# Computed density of states near the Fermi level and substitution energy across point defects in crystals that contain cadmium

The table below lists the density of states near the Fermi level and substitution energy of 7 point defects in crystals that contain cadmium, calculated with PBEsol in Quantum ESPRESSO.

```
crystal     crystal structure                                                              defect  DOS within 0.4 eV of the Fermi level (states/eV per atom)  substitution energy (eV)
CdO                 rock salt                                          Li-doped, cell of 32 atoms                                                       0.40                      −0.2
TaCd3                  P4/mmm  W-doped, +0.5% biaxial strain in the (001) plane, cell of 32 atoms                                                       0.36                       1.1
LiZn3CdPt3              P-4m2                                          Ag-doped, cell of 32 atoms                                                       0.34                       1.2
Li6Tl5Cd                 P3m1                                          Ge-doped, cell of 36 atoms                                                       0.34                       0.1
Cd3Pd              Cu3Au type                                          Pt-doped, cell of 32 atoms                                                       0.33                       0.2
Na2CdPb                 F-43m                                          Bi-doped, cell of 32 atoms                                                       0.28                       0.2
Al8CdCu3                 Cmmm                                          Ag-doped, cell of 24 atoms                                                       0.27                       0.4
```

No clear relation between substitution energy and density of states near the Fermi level shows up in this table. The highest substitution energy in the table belongs to Ag-doped LiZn3CdPt3 (1.2 eV), the lowest to Li-doped CdO (−0.2 eV). Each defect is neutral, and its energy is given for atoms exchanged with the pure elements.